Table of volume per atom, minimum optical phonon frequency and maximum zone-centre phonon frequency without LO shift for crystals of space group R-3m

The table below gives the volume per atom, minimum optical phonon frequency and maximum zone-centre phonon frequency without LO shift of 13 crystals of space group R-3m, as calculated with SevenNet-l3i5 in SevenNet 0.13.0.

| crystal | volume per atom (Å³) | min. optical phonon at Γ (cm⁻¹) | max. phonon at Γ, no LO shift (cm⁻¹) |
|---|---|---|---|
| Bi | 36.91 | 65.5 | 108.7 |
| Sb | 32.08 | 94.8 | 150.1 |
| MgZnSe2 | 20.21 | 41.6 | 232.0 |
| Zr2Hf2TiS10 | 18.78 | 16.2 | 364.4 |
| Rh3Ge2Se2 | 17.00 | -106.0 | 277.7 |
| Ti4AlW2Sn | 16.66 | 65.9 | 333.2 |
| K2Na3F5 | 15.54 | 63.6 | 341.2 |
| Cu3Rh3Sn2 | 15.25 | 37.2 | 203.7 |
| CuIr | 13.62 | 79.9 | 234.6 |
| Mn2CdNi4Si | 12.59 | 84.1 | 344.0 |
| FeNi2Pt | 12.50 | 76.6 | 338.8 |
| SiC | 11.33 | 231.0 | 860.0 |
| Zr4TiO10 | 10.99 | -198.9 | 642.4 |

The volume per atom and the maximum zone-centre phonon frequency without LO shift broadly run in opposite directions: the crystals with a larger volume per atom mostly have a lower maximum zone-centre phonon frequency without LO shift. This does not hold for Zr2Hf2TiS10 and CuIr. The volume per atom of Zr2Hf2TiS10 is larger (18.78 Å³ against 13.62 Å³), but its maximum zone-centre phonon frequency without LO shift is higher, at 364.4 cm⁻¹ against 234.6 cm⁻¹. Of all crystals listed, Bi has the largest volume per atom, at 36.91 Å³, and Zr4TiO10 the smallest, at 10.99 Å³.

In the phonon table, imaginary frequencies have been written as negative values. When one of these is found, the structure cannot be regarded as stable in its present form.